**Table of calculated maximum zone-centre phonon frequency without LO shift, minimum optical phonon frequency and entropy at 298 K: crystals that contain scandium**

Using Quantum ESPRESSO 7.5 with PBEsol, we calculated the maximum zone-centre phonon frequency without LO shift, minimum optical phonon frequency and entropy at 298 K of 17 crystals that contain scandium. The table summarizes the values. The mean atomic mass column follows from the chemical formula and does not depend on the calculations.

| crystal | max. phonon at Γ, no LO shift (cm⁻¹) | mean atomic mass (u) | min. optical phonon at Γ (cm⁻¹) | entropy at 298 K (J/(K·mol of atoms)) |
|---|---|---|---|---|
| ScAlAg2 (Heusler) | 238.9 | 71.9 | 99.02 | 37 |
| ScAuSn (half-Heusler) | 208.1 | 120.2 | 153.59 | 36 |
| ScGaCu2 (Heusler) | 265.1 | 60.4 | 125.72 | 35 |
| ScAuGe (half-Heusler) | 229.4 | 104.9 | 167.06 | 35 |
| ScPd3 (Cu3Au type) | 217.6 | 91.1 | 141.04 | 35 |
| ScNiSb (half-Heusler) | 247.9 | 75.1 | 206.28 | 30 |
| CaScGeH (P-6m2) | 1084.4 | 39.7 | 88.81 | 27 |
| Sc3SnB (Pm-3m) | 488.4 | 52.9 | 127.49 | 27 |
| Sc3InO (Pm-3m) | 470.1 | 53.1 | 153.34 | 27 |
| ScAl2 (cubic Laves) | 475.7 | 33.0 | 160.72 | 25 |
| ScAuO2 (P6_3/mmc) | 693.6 | 68.5 | 46.11 | 25 |
| ScAl3 (Cu3Au type) | 338.4 | 31.5 | 240.62 | 23 |
| CuScO2 (R-3m) | 695.9 | 35.1 | 133.76 | 22 |
| ScInN2 (P4/mmm) | 506.6 | 46.9 | 150.59 | 21 |
| ScInN2 (R3m) | 587.1 | 46.9 | 106.14 | 20 |
| ScAlN2 (C2/m) | 710.6 | 25.0 | 218.76 | 13 |
| ScB2 (P6/mmm) | 768.3 | 22.2 | 427.73 | 11 |

The highest entropy at 298 K in the table belongs to ScAlAg2 (37 J/(K·mol of atoms)), and the lowest belongs to ScB2 (11 J/(K·mol of atoms)). In most cases, a higher mean atomic mass goes together with a higher entropy at 298 K. One exception: ScInN2 (P4/mmm) has a higher mean atomic mass than ScAl2 (46.9 u against 33.0 u), while the entropy at 298 K of ScInN2 (P4/mmm) is lower (21 J/(K·mol of atoms) against 25 J/(K·mol of atoms)).